Table of substitution energy and density of states near the Fermi level for point defects in crystals that contain bismuth

Values of substitution energy and density of states near the Fermi level for 14 point defects in crystals that contain bismuth. They were calculated in VASP 6.6.1 with r2SCAN.

```
crystal      crystal structure                      defect  substitution energy (eV)  DOS within 0.4 eV of the Fermi level (states/eV per atom)
AgBiTe2                   R-3m   P-doped, cell of 28 atoms                       1.1                                                       0.31
La2BiO2                 I4/mmm  Sn-doped, cell of 25 atoms                       0.8                                                       0.19
LiBi                    P4/mmm  Ge-doped, cell of 32 atoms                       0.7                                                       0.34
Ga2InBi2Sb                P3m1  Pb-doped, cell of 24 atoms                       0.6                                                       0.14
Sc2BiP                P6_3/mmc  Sn-doped, cell of 32 atoms                       0.5                                                       0.48
BiAsSe                    Pnma  Sn-doped, cell of 24 atoms                       0.4                                                       0.17
Cu3BiSe4                 I-42m   W-doped, cell of 32 atoms                       0.4                                                       0.47
PtBiTe                   P2_13  Br-doped, cell of 24 atoms                       0.3                                                       0.41
AuSnBi                    P3m1  Sb-doped, cell of 27 atoms                       0.0                                                       0.49
Th2Sn3Bi3                 R-3m  Sb-doped, cell of 32 atoms                      -0.2                                                       0.56
Ag4SnBi                  F-43m  In-doped, cell of 24 atoms                      -0.2                                                       0.32
CaCdBiF                 P4/nmm  Te-doped, cell of 32 atoms                      -0.3                                                       0.11
La6Bi3SbAs2               C2/m   P-doped, cell of 36 atoms                      -0.6                                                       0.13
Bi4SeS                   P-3m1   I-doped, cell of 36 atoms                      -0.8                                                       0.42
```

Sorting by substitution energy does not put the density of states near the Fermi level in any clear order. The mean density of states near the Fermi level is 0.46 states/eV per atom over the 3 crystals that contain tin. Over the others it is 0.29 states/eV per atom. Sb-doped Th2Sn3Bi3 has the highest density of states near the Fermi level in the table, 0.56 states/eV per atom. Te-doped CaCdBiF has the lowest density of states near the Fermi level, 0.11 states/eV per atom. All defects are neutral. Energies refer to exchange of atoms with the pure elements.